# Computed values for lithium interstitials: maximum shift of a host atom and defect formation energy

The following data cover 10 lithium interstitials. Their maximum shift of a host atom and defect formation energy were calculated with SevenNet-l3i5, using SevenNet.

| crystal | crystal structure | defect | max. shift of a host atom (Å) | defect formation energy (eV) |
|---|---|---|---|---|
| PbS | rock salt | Li interstitial, cell of 33 atoms | 0.317 | −0.83 |
| GaSb | zinc blende | Li interstitial, cell of 33 atoms | 0.112 | −0.55 |
| LaYH6O6 | P-6 | Li interstitial, cell of 29 atoms | 1.209 | −0.04 |
| SrZrTeO6 | P312 | Li interstitial, cell of 28 atoms | 0.131 | −1.55 |
| Ga2In6As7P | Pm | Li interstitial, cell of 33 atoms | 0.112 | −0.41 |
| AlGa2InBiSbAs2 | Pm | Li interstitial, cell of 33 atoms | 0.198 | −0.53 |
| YScInN3 | P3m1 | Li interstitial, cell of 25 atoms | 0.256 | 2.08 |
| SiGe3 | R-3m | Li interstitial, cell of 33 atoms | 0.102 | −0.17 |
| GaAs | zinc blende | Li interstitial, cell of 33 atoms | 0.069 | −0.32 |
| TiO2 | Pbcn | Li interstitial, cell of 25 atoms | 0.211 | −0.97 |

No clear pattern links the maximum shift of a host atom to the defect formation energy in these data. The highest defect formation energy in the table belongs to the Li interstitial in YScInN3, at 2.08 eV, and the lowest to the Li interstitial in SrZrTeO6, at −1.55 eV. Each defect is neutral. Its energy is given for exchange of atoms with the pure elements.